**Calculated density and mean nearest-neighbour distance across crystals that contain bismuth**

Using r2SCAN in VASP, we calculated the density and mean nearest-neighbour distance of 12 crystals that contain bismuth, and the results are listed below. For mean atomic mass, the formula is all that is needed, so this column is not a calculated property.

```
crystal              density (g/cm³)  mean atomic mass (u)  mean nearest-neighbour distance (Å)
NaBi3 (Cu3Au type)             8.996                162.48                                 3.49
PbBi (R-3m)                   10.182                208.09                                 3.24
In2AuBi (F-43m)               10.384                158.90                                 3.21
Sr2ZnBi2 (Ibam)                6.480                131.72                                 3.01
LaGaBi2Br3 (P4/mmm)            6.000                123.76                                 2.98
NaBiTe2 (P3m1)                 4.912                121.79                                 2.95
RhBi2 (P2_1/c)                11.604                173.62                                 2.72
GaInBiAs (Pmm2)                6.455                117.11                                 2.62
ScPb2BiO6 (Pmm2)               8.704                 76.43                                 2.12
LiBiO3 (R-3)                   7.092                 52.78                                 2.09
B12Bi2SbAs3P6 (Pm)             5.381                 45.00                                 2.04
TaBi2SbO8 (Cmmm)               8.244                 70.72                                 2.03
```

The table spans mean nearest-neighbour distance values from 2.03 Å for TaBi2SbO8 up to 3.49 Å for NaBi3. In most cases, the crystals with a larger mean nearest-neighbour distance also show a higher mean atomic mass. Exceptions exist. For Sr2ZnBi2, the mean nearest-neighbour distance is 3.01 Å and the mean atomic mass 131.72 u, for RhBi2 they are 2.72 Å and 173.62 u, so the mean nearest-neighbour distance of Sr2ZnBi2 is larger while its mean atomic mass is lower.